Computed values of the volume per atom and density are given for 6 crystals of three elements. We used optB88-vdW within VASP. The calculations do not produce the mean atomic mass. We obtain it from the formula of each crystal.

```json
[
  {"crystal": "Rh3Pb2S2", "structure": "R-3m", "mean atomic mass (u)": 112, "volume per atom (Å³)": 19.4, "density (g/cm³)": 9.64},
  {"crystal": "Ge7Sn3C2", "structure": "Cm", "mean atomic mass (u)": 74, "volume per atom (Å³)": 22.0, "density (g/cm³)": 5.59},
  {"crystal": "MgCdTe2", "structure": "I-42d", "mean atomic mass (u)": 98, "volume per atom (Å³)": 34.9, "density (g/cm³)": 4.67},
  {"crystal": "Hf3W4Si5", "structure": "Cm", "mean atomic mass (u)": 118, "volume per atom (Å³)": 16.8, "density (g/cm³)": 11.60},
  {"crystal": "TiGaNi", "structure": "P-62m", "mean atomic mass (u)": 59, "volume per atom (Å³)": 13.9, "density (g/cm³)": 7.03},
  {"crystal": "Mn3AlPt4", "structure": "Im-3m", "mean atomic mass (u)": 122, "volume per atom (Å³)": 15.0, "density (g/cm³)": 13.42}
]
```

In most cases, the crystals with a larger volume per atom have a lower density. Hf3W4Si5 and TiGaNi run against this trend. Hf3W4Si5 has the larger volume per atom (16.8 Å³ against 13.9 Å³). Yet its density is higher (11.60 g/cm³ against 7.03 g/cm³). The higher density of Hf3W4Si5 compared with TiGaNi arises from heavier atoms. Their mean mass is 118 u, compared with 59 u for TiGaNi. This outweighs the larger volume per atom of Hf3W4Si5, since density is the ratio of the two. MgCdTe2 has the largest volume per atom in the table, at 34.9 Å³. TiGaNi has the smallest, at 13.9 Å³.